Results for point defects in crystals that contain sulfur: distance to the site's neighbours, maximum atomic spin moment and change in volume per atom

This section reports calculated distance to the site's neighbours, maximum atomic spin moment and change in volume per atom for 9 point defects in crystals that contain sulfur. All values were obtained with PBEsol as implemented in the unnamed code.

| crystal | crystal structure | defect | mean distance to neighbours (Å) | max. spin moment of an atom (μB) | change in volume (%) |
|---|---|---|---|---|---|
| CoS2 | Pa-3 | 6.25% Se | 2.319 | 0.750 | 1.195 |
| BaLa2MnS5 | I4/mcm | Zr-doped, cell of 36 atoms | 2.784 | 3.728 | -2.511 |
| ZnS | P6_3mc | Ru-doped, cell of 48 atoms | 2.295 | 1.083 | -0.067 |
| CdS | wurtzite | Ni-doped, cell of 36 atoms | 2.255 | 1.200 | -2.139 |
| CuInS2 | I-42d | Ru-doped, cell of 40 atoms | 2.312 | 1.442 | 0.672 |
| InAgS2 | P3m1 | Ti-doped, cell of 36 atoms | 2.328 | 0.189 | -1.227 |
| In2S3 | R-3c | Ti-doped, cell of 40 atoms | 2.478 | 0.562 | -0.900 |
| KAuS | Cmcm | P-doped, cell of 24 atoms | 2.286 | 0.253 | 0.503 |
| ZnGa2S4 | P-42m | P-doped, cell of 28 atoms | 2.319 | 0.396 | 0.619 |

For the crystals listed, the maximum atomic spin moment gives no reliable indication of the change in volume per atom. The largest maximum atomic spin moment in the table belongs to Zr-doped BaLa2MnS5 (3.728 μB), the smallest to Ti-doped InAgS2 (0.189 μB).